For 11 films that contain niobium, the density of states near the Fermi level, work function and mean nearest-neighbour distance below were calculated with PBEsol using VASP 6.6.1.

```
crystal         crystal structure                     film  DOS within 0.2 eV of the Fermi level (states/eV per atom)  work function (eV)  mean nearest-neighbour distance (Å)
TaNbCN(11-20)                R-3m                    6.3 Å                                                      0.557               3.913                                 2.09
NbPt2(010)                   Immm                    9.9 Å                                                      0.839               4.770                                 2.74
NbSiAs(100)                P4/nmm                   13.9 Å                                                      0.378               4.469                                 2.57
NbAl2WSi2(100)                  –   8 Å, Al at the surface                                                      0.495               3.239                                 2.61
HfNbC2(110)                P4/mmm                    4.5 Å                                                      0.320               3.292                                 2.18
NbVS4(100)                   Cmmm                    4.1 Å                                                      0.876               5.410                                 2.33
Ta2NbN3(010)                 Imm2                    9.0 Å                                                      0.515               4.582                                 2.03
YNbPd(110)                   I4mm                   11.4 Å                                                      1.057               3.595                                 2.77
NbWSi4(010)                P2_1/m                    4.6 Å                                                      0.789               4.286                                 2.54
Nb2CN(10-10)                 R-3m                    5.4 Å                                                      0.462               4.265                                 2.02
Nb2W(001)                       –  10 Å, Nb at the surface                                                      1.322               3.928                                 2.73
```

The work function ranges from 3.239 eV for NbAl2WSi2(100) to 5.410 eV for NbVS4(100). Knowing the density of states near the Fermi level says little here about the work function.